Data set of maximum shift of a host atom, defect formation energy and outward shift of the neighbours for point defects in crystals that contain arsenic

Each row of the table is one of 12 point defects in crystals that contain arsenic, and the columns give the maximum shift of a host atom, defect formation energy and outward shift of the neighbours. All values come from calculations with PBE, run in VASP 6.6.1.

| crystal | crystal structure | defect | max. shift of a host atom (Å) | defect formation energy (eV) | mean outward shift of neighbours (Å) |
|---|---|---|---|---|---|
| AlGaAsN | R3m | Ga vacancy, cell of 27 atoms | 0.45 | -0.6 | 0.18 |
| GaInAsP | R3m | Ga-on-In antisite, cell of 28 atoms | 0.14 | -0.3 | -0.14 |
| MgSnAs2 | R3m | As vacancy (next to 3 Mg and 1 Sn), cell of 27 atoms | 0.43 | 1.0 | 0.05 |
| Al4Sb3As | P-43m | Sb-on-Al antisite, cell of 32 atoms | 0.44 | 1.7 | 0.26 |
| Al2Ga2Sb2AsP | Pm | Sb vacancy (site 2 of 2), cell of 31 atoms | 0.89 | 2.0 | -0.25 |
| InAs | zinc blende | As-on-In antisite, cell of 32 atoms | 0.03 | 2.0 | -0.03 |
| AlInSbAs | R3m | In-on-As antisite, cell of 28 atoms | 0.26 | 2.3 | 0.13 |
| In2AsP | P-4m2 | P vacancy, cell of 31 atoms | 0.23 | 2.5 | -0.21 |
| AlInAs2 | R3m | In vacancy, cell of 27 atoms | 0.47 | 3.0 | -0.32 |
| AlGa5As3P3 | Pm | P vacancy (site 1 of 3), cell of 23 atoms | 0.47 | 3.3 | -0.21 |
| Al2AsP | P-4m2 | As vacancy, cell of 31 atoms | 0.37 | 3.8 | -0.26 |
| Al3As2P | Imm2 | Al vacancy (next to 3 As and 1 P), cell of 29 atoms | 0.21 | 4.2 | -0.13 |

- There is no clear connection between the maximum shift of a host atom and the outward shift of the neighbours among these crystals.
- Of all crystals in the table, the Sb vacancy in Al2Ga2Sb2AsP has the largest maximum shift of a host atom (0.89 Å) and the As-on-In antisite in InAs the smallest (0.03 Å).
- The mean maximum shift of a host atom is 0.23 Å for the 5 crystals that contain indium and 0.47 Å for all the others.

Each defect here is neutral, and its energy is taken relative to the pure elements, with which atoms are exchanged.